**Table of maximum gap near the Fermi level and distance to the site's neighbours for indium-doped crystals that contain tellurium**

Please find below the maximum gap near the Fermi level and distance to the site's neighbours of 8 indium-doped crystals that contain tellurium, which I calculated with HSE06 in the unnamed plane-wave code.

| crystal | crystal structure | defect | max. gap near the Fermi level (eV) | mean distance to neighbours (Å) |
|---|---|---|---|---|
| MgTe | R3m | In-doped, cell of 42 atoms | 1.9 | 2.9871 |
| MgAg2SnTe4 | I-42m | In-doped, cell of 40 atoms | 0.6 | 2.8439 |
| ZnCuAgSnTe4 | I-4 | In-doped, cell of 32 atoms | 0.5 | 2.8002 |
| GaCd2AgTe4 | I-42m | In-doped, cell of 32 atoms | 1.3 | 2.7952 |
| GaAgTe2 | I-42d | In-doped, cell of 32 atoms | 1.2 | 2.7950 |
| Zn2AlCuTe4 | I-42m | In-doped, cell of 40 atoms | 2.0 | 2.7887 |
| CuAgHgGeTe4 | I-4 | In-doped, cell of 32 atoms | 0.3 | 2.7826 |
| Sc6TeO12 | R-3 | In-doped, cell of 38 atoms | 5.3 | 2.1767 |

At 5.3 eV, the maximum gap near the Fermi level of In-doped Sc6TeO12 is the largest in the table. That of In-doped CuAgHgGeTe4, at 0.3 eV, is the smallest. There is no evident connection between the maximum gap near the Fermi level and the distance to the site's neighbours among these crystals. Of the crystals in the table, 5 contain silver. Their mean maximum gap near the Fermi level is 0.8 eV, while that of the others is 3.1 eV.